Calculations with r2SCAN+D3(BJ), run in the unnamed code, supplied the transverse speed of sound and bulk modulus of the 7 crystals of space group R3m collected in the table below.

```
crystal       transverse speed of sound (km/s)  bulk modulus (GPa)
Al2AsP                                    3.95                  85
Sc3ZnGaCdO8                               3.54                 167
ZnHgTeSe                                  1.64                  52
ZnGaIn3CdO8                               2.88                 160
Zn2Hg2TeSe2S                              1.67                  56
ZnHgSeS                                   1.75                  62
In2AsP                                    2.46                  65
```

Of all the crystals listed, Sc3ZnGaCdO8 has the highest bulk modulus, namely 167 GPa, and ZnHgTeSe the lowest, namely 52 GPa. As a rule, crystals with a higher transverse speed of sound here also have a higher bulk modulus, though the pattern is not without exceptions. The comparison between Al2AsP and Sc3ZnGaCdO8 breaks the pattern. The transverse speed of sound is 3.95 km/s for Al2AsP and 3.54 km/s for Sc3ZnGaCdO8, but the bulk modulus of Al2AsP, 85 GPa, is lower than the 167 GPa found for Sc3ZnGaCdO8. A mean bulk modulus of 57 GPa for the 3 crystals that contain selenium stands against 119 GPa for all the others. It is worth keeping in mind that such calculations do not reveal whether every one of these crystals can be synthesised. Some are known only as theoretical structures.